Calculated ionisation energy and minimum direct gap of sheets that contain chlorine

For 7 sheets that contain chlorine, the ionisation energy and minimum direct gap were obtained from LDA calculations carried out with GPAW, and the results are collected in the following table. The underlying structures are those obtained from an earlier relaxation with r2SCAN+D3(BJ).

```
crystal                       form  ionisation energy (eV)  minimum direct gap (eV)
YCl3                      2 layers                     8.4                      4.6
CdCl2      turned 180°, Cl over Cl                     8.2                      3.7
ScAlCl6                   2 layers                     8.2                      3.6
MgCl2                     2 layers                     7.9                      4.2
BeCl2                     3 layers                     7.8                      6.4
AlCl3                     2 layers                     7.7                      5.4
Cd3Br4Cl2                 2 layers                     7.5                      3.2
```

Within this set, the minimum direct gap does not follow the ionisation energy in any recognizable way. The minimum direct gap ranges from 3.2 eV for Cd3Br4Cl2 to 6.4 eV for BeCl2.